This table holds the Poisson's ratio, maximum zone-centre phonon frequency without LO shift and transverse speed of sound for 9 crystals of space group Pnma. None of it is measured: the numbers were computed with MACE-MPA-0, using MACE 0.3.16.

```
crystal  Poisson's ratio  max. phonon at Γ, no LO shift (cm⁻¹)  transverse speed of sound (km/s)
Ca3GeS              0.29                                   248                             2.709
MnAsS               0.34                                   291                             1.499
Co2PdB              0.36                                   533                             2.694
SrCaO2              0.29                                   540                             3.139
V3C2                0.32                                   569                             4.627
Y2ZrO5              0.30                                   742                             3.333
MgHfO3              0.27                                   747                             3.595
ZnSiO3              0.27                                   803                             4.837
SrGaBO4             0.30                                  1221                             3.362
```

The highest transverse speed of sound belongs to ZnSiO3, with 4.837 km/s, and the lowest transverse speed of sound to MnAsS, with 1.499 km/s. The transverse speed of sound and the maximum zone-centre phonon frequency without LO shift mostly rise together here, with a few crystals out of step.

An exception to watch for is V3C2. Its transverse speed of sound of 4.627 km/s is above the 3.362 km/s of SrGaBO4, and still its maximum zone-centre phonon frequency without LO shift (569 cm⁻¹) is lower than that of SrGaBO4 (1221 cm⁻¹). Y2ZrO5 and SrGaBO4 have nearly the same transverse speed of sound, 3.333 km/s and 3.362 km/s, but clearly different values of the maximum zone-centre phonon frequency without LO shift, 742 cm⁻¹ and 1221 cm⁻¹.